Lattice parameter a and density of crystals of space group P3m1 that contain sulfur

The table lists the lattice parameter a and density of 11 crystals of space group P3m1 that contain sulfur, as calculated with SevenNet-l3i5 in SevenNet 0.13.0. Mean atomic masses are taken from the chemical formula and are not results of the calculations.

| crystal | mean atomic mass (u) | a (Å) | density (g/cm³) |
|---|---|---|---|
| MgZn3S4 | 43.59 | 3.8948 | 3.46 |
| MnZn4S5 | 47.68 | 3.8708 | 3.83 |
| ZnS | 48.72 | 3.8529 | 4.00 |
| GaCuS2 | 49.35 | 3.8005 | 4.25 |
| MgZnSeS | 50.18 | 4.0389 | 3.55 |
| BaTiS3 | 56.28 | 4.3567 | 3.91 |
| Zn3SeS2 | 56.54 | 3.9211 | 4.39 |
| Zn2CdSe2S | 72.20 | 4.1059 | 4.90 |
| Cd3SeS2 | 80.05 | 4.2608 | 4.85 |
| CdPbS2 | 95.93 | 4.2848 | 5.16 |
| Hg3SeS2 | 124.14 | 4.3088 | 7.28 |

Crystals with a larger lattice parameter a tend to have a higher mean atomic mass as well. This does not hold for MgZn3S4 and GaCuS2. The lattice parameter a of MgZn3S4 is larger, 3.8948 Å against 3.8005 Å, while its mean atomic mass is lower, 43.59 u against 49.35 u. BaTiS3 is also an exception. Although a larger lattice parameter a is recorded for BaTiS3 than for Cd3SeS2 (4.3567 Å vs. 4.2608 Å), a lower mean atomic mass is obtained for it (56.28 u vs. 80.05 u). The lattice parameter a ranges from 3.8005 Å for GaCuS2 to 4.3567 Å for BaTiS3.